# Computed effective hole mass and band gap for a set of crystals of space group I-42m

This table gives effective hole mass and band gap for 7 crystals of space group I-42m. The values are not measured. They were calculated with PBEsol, using GPAW. Before these calculations, the structures had been relaxed with PBE, which is a different method. Only the mean atomic mass does not come from the calculations. It is computed from the formula.

| crystal | mean atomic mass (u) | hole mass (mₑ) | band gap (eV) |
|---|---|---|---|
| Si7Sn | 39.4 | 0.20 | 0.37 |
| Si7Ge | 33.7 | 0.20 | 0.40 |
| Li2Cu2SnS4 | 43.1 | 0.23 | 0.30 |
| Mg2ZnCdS4 | 44.3 | 0.48 | 2.13 |
| MgGa2Se4 | 68.5 | 0.68 | 1.02 |
| MnAl2Te4 | 88.5 | 0.70 | 0.77 |
| HfAg4S4 | 82.0 | 1.95 | 0.92 |

When the crystals are compared by effective hole mass, those with a larger effective hole mass mostly also have a higher mean atomic mass. Compare HfAg4S4 and MnAl2Te4. HfAg4S4 has the larger effective hole mass, 1.95 mₑ against 0.70 mₑ. Its mean atomic mass, however, is lower: 82.0 u against 88.5 u.